**Crystals of four elements: density, maximum atomic spin moment, formation energy and mean nearest-neighbour distance**

Below are the density, maximum atomic spin moment, formation energy and mean nearest-neighbour distance of 11 crystals of four elements. Each value was computed with PBEsol in the unnamed code.

| crystal | density (g/cm³) | max. spin moment of an atom (μB) | formation energy (eV/atom) | mean nearest-neighbour distance (Å) |
|---|---|---|---|---|
| Li4VCO6 (C2) | 2.7 | 0.67 | −2.0436 | 1.66 |
| TiFeCoO5 (Amm2) | 5.0 | 0.88 | −1.8293 | 1.86 |
| TiNb2VO8 (Cmm2) | 5.2 | 1.46 | −2.7188 | 1.97 |
| SrCdRuO4 (I4mm) | 6.8 | 0.09 | −1.5033 | 2.05 |
| ZrTi5CrN7 (I4mm) | 5.9 | 1.89 | −1.6841 | 2.05 |
| Ti2Cr2MoN5 (R3m) | 6.7 | 2.10 | −1.0218 | 2.06 |
| Pr2TiCdO6 (Fm-3m) | 6.9 | 2.02 | −2.5389 | 2.11 |
| SrTiBi2O6 (P4/mmm) | 6.8 | 1.76 | −1.1403 | 2.31 |
| Fe6Ni3IrRu2 (Cmmm) | 10.8 | 2.28 | 0.1295 | 2.44 |
| Co2Pt2SiGe (P-6m2) | 13.0 | 0.73 | −0.2826 | 2.45 |
| Mn2Fe2Ni7Pt5 (P2) | 13.5 | 3.29 | −0.1767 | 2.53 |

As a rule, a larger mean nearest-neighbour distance goes with a higher density, though not in every case. Compare Ti2Cr2MoN5 (mean nearest-neighbour distance 2.06 Å, density 6.7 g/cm³) with SrCdRuO4 (mean nearest-neighbour distance 2.05 Å, density 6.8 g/cm³). The mean nearest-neighbour distance is larger for Ti2Cr2MoN5, but the density is lower, contrary to the tendency. Averaged over the 6 crystals that contain oxygen, the density is 5.6 g/cm³, compared with 10.0 g/cm³ for the rest. The density is highest for Mn2Fe2Ni7Pt5 (13.5 g/cm³) and lowest for Li4VCO6 (2.7 g/cm³).